**Crystals of space group P-3m1, calculated band gap, elastic constant C13 and elastic constant C44**

For 9 crystals of space group P-3m1 we have calculated the band gap, elastic constant C13 and elastic constant C44 with r2SCAN+rVV10, and the runs were done in VASP. The results are tabulated below. Mean atomic masses are worked out from the formulae alone and are not part of the computed results.

<table>
<tr><th>crystal</th><th>band gap (eV)</th><th>mean atomic mass (u)</th><th>C13 (GPa)</th><th>C44 (GPa)</th></tr>
<tr><td>HC</td><td>3.89</td><td>6.5</td><td>4</td><td>6</td></tr>
<tr><td>SiH</td><td>2.23</td><td>14.5</td><td>7</td><td>10</td></tr>
<tr><td>GeH</td><td>1.27</td><td>36.8</td><td>7</td><td>10</td></tr>
<tr><td>Hf2Se3S</td><td>0.86</td><td>104.3</td><td>8</td><td>10</td></tr>
<tr><td>HfSnS4</td><td>1.38</td><td>70.9</td><td>10</td><td>10</td></tr>
<tr><td>CaH2O2</td><td>4.88</td><td>14.8</td><td>18</td><td>15</td></tr>
<tr><td>MgH2O2</td><td>5.28</td><td>11.7</td><td>18</td><td>34</td></tr>
<tr><td>CdH2O2</td><td>2.18</td><td>29.3</td><td>31</td><td>23</td></tr>
<tr><td>NiH2O2</td><td>2.54</td><td>18.5</td><td>35</td><td>41</td></tr>
</table>

There is a general tendency in the table for a higher elastic constant C13 to go with a higher elastic constant C44, although it does not hold for every pair. Compare CdH2O2 and MgH2O2. Although CdH2O2 has the higher elastic constant C13 (31 GPa, with 18 GPa for MgH2O2), its elastic constant C44 is lower, at 23 GPa against 34 GPa.